The table lists the band gap, density and volume per atom of 15 crystals of space group Pmn2_1, calculated with r2SCAN+rVV10 in the unnamed plane-wave code. The mean atomic mass is not a calculated result. It follows directly from the chemical formula.

| crystal | band gap (eV) | mean atomic mass (u) | density (g/cm³) | volume per atom (Å³) |
|---|---|---|---|---|
| WTe2 | 0.00 | 146.35 | 9.24 | 26.3 |
| AuSnSb | 0.00 | 145.81 | 9.52 | 25.4 |
| PtSnSb | 0.00 | 145.18 | 10.37 | 23.2 |
| RuTeSe | 0.72 | 102.55 | 8.29 | 20.5 |
| CuSnSb | 0.00 | 101.34 | 7.52 | 22.4 |
| NiSnSb | 0.00 | 99.72 | 8.08 | 20.5 |
| AgBiPCl | 0.76 | 95.82 | 6.77 | 23.5 |
| CoAuSi2 | 0.00 | 78.02 | 9.33 | 13.9 |
| GaNiPdAs | 0.00 | 77.44 | 8.73 | 14.7 |
| PbSO4 | 4.68 | 50.54 | 5.79 | 14.5 |
| HgSO4 | 2.01 | 49.44 | 6.53 | 12.6 |
| WMoO6 | 1.72 | 46.97 | 6.35 | 12.3 |
| TiV2WO10 | 1.57 | 35.26 | 3.81 | 15.4 |
| CdSO4 | 4.03 | 34.74 | 4.82 | 12.0 |
| MgZnO2 | 2.18 | 30.42 | 4.31 | 11.7 |

The volume per atom is largest for WTe2 (26.3 Å³) and smallest for MgZnO2 (11.7 Å³). In most of the table, where the mean atomic mass is higher, the volume per atom is larger as well.

RuTeSe and AgBiPCl run against this tendency. Although the mean atomic mass of RuTeSe is higher, 102.55 u as against 95.82 u, its volume per atom (20.5 Å³) is smaller than that of AgBiPCl (23.5 Å³). The 6 crystals that contain oxygen have a mean volume per atom of 13.1 Å³. For the others the mean is 21.2 Å³.